Overview of the calculated electron affinity, band gap and surface energy of films that contain lithium

For 9 films that contain lithium, the electron affinity, band gap and surface energy were calculated with PBEsol. The calculations were performed with VASP, and the results are collected in the table.

<table>
<tr><th>crystal</th><th>crystal structure</th><th>film</th><th>electron affinity (eV)</th><th>band gap (eV)</th><th>surface energy (J/m²)</th></tr>
<tr><td>LiBO2(010)</td><td>P2_1/c</td><td>6.6 Å</td><td>1.11</td><td>5.24</td><td>0.6</td></tr>
<tr><td>RbLiS(100)</td><td>P4/nmm</td><td>8.7 Å</td><td>1.53</td><td>2.20</td><td>0.4</td></tr>
<tr><td>Li2HfO3(010)</td><td>C2/c</td><td>4.5 Å</td><td>2.68</td><td>2.18</td><td>3.0</td></tr>
<tr><td>LiNbO3(0001)</td><td>R-3</td><td>14.2 Å</td><td>2.78</td><td>3.97</td><td>0.3</td></tr>
<tr><td>Li2ScInO4(100)</td><td>I-4m2</td><td>4.2 Å</td><td>2.91</td><td>2.47</td><td>0.8</td></tr>
<tr><td>LiInAsCl(11-20)</td><td>R3m</td><td>8.4 Å</td><td>3.63</td><td>1.58</td><td>0.4</td></tr>
<tr><td>Li2SnN2(11-20)</td><td>P-3m1</td><td>8.1 Å</td><td>3.68</td><td>0.65</td><td>1.6</td></tr>
<tr><td>LiInO2(100)</td><td>I4_1/amd</td><td>4.3 Å</td><td>3.68</td><td>1.87</td><td>0.8</td></tr>
<tr><td>Li2GePbS4(100)</td><td>I-42m</td><td>6.5 Å</td><td>4.27</td><td>2.09</td><td>0.4</td></tr>
</table>

Of the crystals listed, LiBO2(010) has the largest band gap (5.24 eV) and Li2SnN2(11-20) the smallest band gap (0.65 eV). The band gaps and electron affinities in the table are broadly anticorrelated: crystals with a larger band gap mostly show a smaller electron affinity. An exception to this trend is LiNbO3(0001): its band gap is larger than that of RbLiS(100) (3.97 eV vs 2.20 eV), yet its electron affinity is larger (2.78 eV vs 1.53 eV). When the crystals are divided according to whether they contain oxygen, the mean band gap is 3.15 eV for the 5 that do and 1.63 eV for those that do not.